The table below gathers 12 films with (0001) faces and gives their work function, density of states near the Fermi level and mean nearest-neighbour distance, all calculated with r2SCAN in GPAW.

```
crystal	crystal structure	film	work function (eV)	DOS within 0.2 eV of the Fermi level (states/eV per atom)	mean nearest-neighbour distance (Å)
La(0001)	hcp	8.9 Å	3.14	2.2	3.7113
Li(0001)	hcp	15.0 Å	3.26	0.5	3.0254
Zr(0001)	P6/mmm	14.5 Å	3.27	1.1	2.9847
Zr3Al(0001)	P6_3/mmc	7.5 Å	3.92	1.6	2.9920
Al(0001)	P6_3/mmc	11.6 Å	4.16	0.5	2.8220
Cu2Sn3(0001)	P6_3/mmc	18.8 Å	4.39	0.3	2.6384
Ag(0001)	hcp	11.8 Å	4.43	0.3	2.9024
Hf(0001)	hcp	10.0 Å	4.49	1.2	2.9937
Ti3Al2(0001)	–	12 Å, Al at the surface	4.52	0.7	2.8508
Ti(0001)	–	12 Å, Ti at the surface	4.66	1.4	2.7790
Cu(0001)	hcp	10.3 Å	4.82	0.3	2.5318
Ti3Ta2(0001)	–	12 Å, Ta at the surface	5.04	1.5	2.8848
```

Broadly speaking, a larger mean nearest-neighbour distance goes hand in hand with a smaller work function in this table. Not every crystal follows suit. Although Ti3Ta2(0001) exceeds Cu2Sn3(0001) in mean nearest-neighbour distance, with 2.8848 Å against 2.6384 Å, its work function of 5.04 eV is larger than that of Cu2Sn3(0001), which is 4.39 eV. La(0001) has the smallest work function in the table (3.14 eV), and Ti3Ta2(0001) the largest (5.04 eV).